**A look at mean nearest-neighbour distance and effective electron mass in crystals that contain tantalum**

None of the values below were measured. The mean nearest-neighbour distance and effective electron mass of these 6 crystals that contain tantalum were calculated with PBE in CP2K 2026.2.

| crystal | mean nearest-neighbour distance (Å) | electron mass (mₑ) |
|---|---|---|
| TaAl2PO8 (P2) | 1.7938 | 1.0 |
| ScTaO4 (C2/m) | 1.9372 | 0.9 |
| TaNbAg2O6 (R3) | 2.0257 | 0.9 |
| TaAlO4 (Cmmm) | 1.9594 | 0.9 |
| Ca2LaTaO6 (I4/m) | 2.1304 | 0.4 |
| TaPbSbO6 (F-43m) | 2.0760 | 0.3 |

Looking at mean nearest-neighbour distance alone, Ca2LaTaO6 leads with 2.1304 Å, and TaAl2PO8 trails with 1.7938 Å. As a rule, the effective electron mass falls as the mean nearest-neighbour distance rises in this table. The tendency has exceptions, among them Ca2LaTaO6 and TaPbSbO6. Although the mean nearest-neighbour distance of Ca2LaTaO6 is larger, at 2.1304 Å against 2.0760 Å, its effective electron mass is larger: 0.4 mₑ against 0.3 mₑ.